Young's modulus, elastic constant C11 and lattice parameter a of crystals with the Heusler structure

The table below gives the Young's modulus, elastic constant C11 and lattice parameter a of 11 crystals with the Heusler structure. All values were obtained from MACE-MPA-0 calculations carried out in MACE.

| crystal | Young's modulus (GPa) | C11 (GPa) | a (Å) |
|---|---|---|---|
| PrMg2Cd | 68 | 68.76 | 7.28 |
| LiPdSn2 | 36 | 83.66 | 6.81 |
| ZrCdCu2 | 132 | 150.27 | 6.43 |
| NbAl2Ni | 105 | 191.79 | 6.09 |
| Zn2RhRu | 185 | 207.09 | 6.06 |
| MnInCo2 | 171 | 180.97 | 6.02 |
| NbAlFe2 | 324 | 373.55 | 5.93 |
| TaAlFe2 | 318 | 398.38 | 5.91 |
| MnGaNi2 | 122 | 167.39 | 5.82 |
| V2MnSi | 59 | 188.45 | 5.77 |
| VAlFe2 | 325 | 365.00 | 5.73 |

VAlFe2 shows the highest Young's modulus (325 GPa) and LiPdSn2 the lowest (36 GPa). The Young's modulus and the elastic constant C11 broadly increase together across the table.

This tendency is not without exceptions. ZrCdCu2 has a higher Young's modulus than V2MnSi (132 GPa against 59 GPa), yet its elastic constant C11 is lower (150.27 GPa against 188.45 GPa). The same holds for MnInCo2 relative to NbAl2Ni. Although the Young's modulus of MnInCo2 (171 GPa) is higher than that of NbAl2Ni (105 GPa), the elastic constant C11 of MnInCo2 (180.97 GPa) is lower than that of NbAl2Ni (191.79 GPa).